### A comparison of formation energy, density and mean nearest-neighbour distance across crystals that contain gallium

This table summarises the formation energy, density and mean nearest-neighbour distance of 8 crystals that contain gallium. The values are not measured but were calculated with PET-OMat-S in UPET.

| crystal | structure | formation energy (eV/atom) | density (g/cm³) | mean nearest-neighbour distance (Å) |
|---|---|---|---|---|
| Al5GaAs6 | Cm | -0.4521 | 3.838 | 2.4801 |
| GaIn2AsP2 | P3m1 | -0.2675 | 4.720 | 2.4979 |
| Mn3Ga | Fm-3m | -0.0691 | 8.077 | 2.5018 |
| AlGa5Sb3As3 | R3 | -0.2054 | 4.954 | 2.5489 |
| MnGa | CsCl type | -0.0655 | 7.702 | 2.5941 |
| GaOs3 | Fm-3m | 0.4462 | 18.207 | 2.6669 |
| Mn2GaAg4Sn | R-3m | 0.1156 | 8.596 | 2.7622 |
| MnGaTe2I | P2/m | -0.0815 | 5.329 | 2.7963 |

A higher formation energy is, for the most part, accompanied by a higher density. One departure concerns MnGa and Mn3Ga. With a formation energy of -0.0655 eV/atom, MnGa exceeds Mn3Ga (-0.0691 eV/atom), while its density, at 7.702 g/cm³, is lower than that of Mn3Ga, at 8.077 g/cm³. The density is highest for GaOs3, at 18.207 g/cm³, and lowest for Al5GaAs6, at 3.838 g/cm³. Of the crystals in the table, 3 contain arsenic. Their mean density is 4.504 g/cm³, while that of the remaining crystals is 9.582 g/cm³.